## Crystals that contain ruthenium: density, mean nearest-neighbour distance and formation energy

For 10 crystals that contain ruthenium we calculated the density, mean nearest-neighbour distance and formation energy with PBEsol, using Quantum ESPRESSO, and collected the results in the table below. The mean atomic mass in the table is not a result of the calculations. It follows directly from the formula.

| crystal | structure | mean atomic mass (u) | density (g/cm³) | mean nearest-neighbour distance (Å) | formation energy (eV/atom) |
|---|---|---|---|---|---|
| Ca2ScRuO6 | C2/m | 32.22 | 4.5 | 2.03 | -2.569 |
| Co3Ru2Si10 | R-3m | 43.99 | 5.5 | 2.32 | -0.464 |
| Ru3O4 | Fd-3m | 52.46 | 7.8 | 2.01 | -0.432 |
| Al2CoRu | Heusler | 53.49 | 7.2 | 2.52 | -0.618 |
| NbAlCuRu | Pmmm | 71.13 | 8.3 | 2.61 | -0.233 |
| NiRuGe2 | Pmn2_1 | 76.26 | 9.1 | 2.40 | -0.341 |
| YVRu2 | P4/mmm | 85.50 | 8.9 | 2.67 | -0.201 |
| NbRu | CsCl type | 96.99 | 10.4 | 2.72 | -0.150 |
| IrRuSiGe | Pmn2_1 | 98.50 | 11.6 | 2.45 | -0.500 |
| NiPtRu2 | C2/m | 113.98 | 14.5 | 2.59 | 0.100 |

Across the table, a higher density tends to go with a higher formation energy. IrRuSiGe and NbAlCuRu go against this tendency. IrRuSiGe has the higher density of the two (11.6 g/cm³ against 8.3 g/cm³), yet its formation energy (-0.500 eV/atom) is lower than that of NbAlCuRu (-0.233 eV/atom). Of the crystals listed, NiPtRu2 has the highest formation energy (0.100 eV/atom) and Ca2ScRuO6 the lowest (-2.569 eV/atom).